Computed minimum direct gaps of crystals that contain hafnium

For 8 crystals that contain hafnium, the minimum direct gaps were computed with HSE06 in the unnamed plane-wave code. The table shows them. The crystal structures had been relaxed with r2SCAN before these calculations. For completeness: the mean atomic mass is derived from the formula alone.

| crystal | structure | mean atomic mass (u) | minimum direct gap (eV) |
|---|---|---|---|
| HfO2 | rutile | 70.2 | 5.635 |
| HfO2 | P4_2/mnm | 70.2 | 5.635 |
| ZrHfGe2O8 | I-4 | 45.2 | 6.080 |
| HfO2 | Pa-3 | 70.2 | 6.128 |
| HfS2 | Pca2_1 | 80.9 | 2.341 |
| Sr6HfO8 | Fm-3m | 55.5 | 5.120 |
| HfGe2SnO8 | I-4 | 47.5 | 4.250 |
| KLaHf2O6 | Amm2 | 63.1 | 5.343 |

Sorting by minimum direct gap does not sort the mean atomic mass in any recognizable way.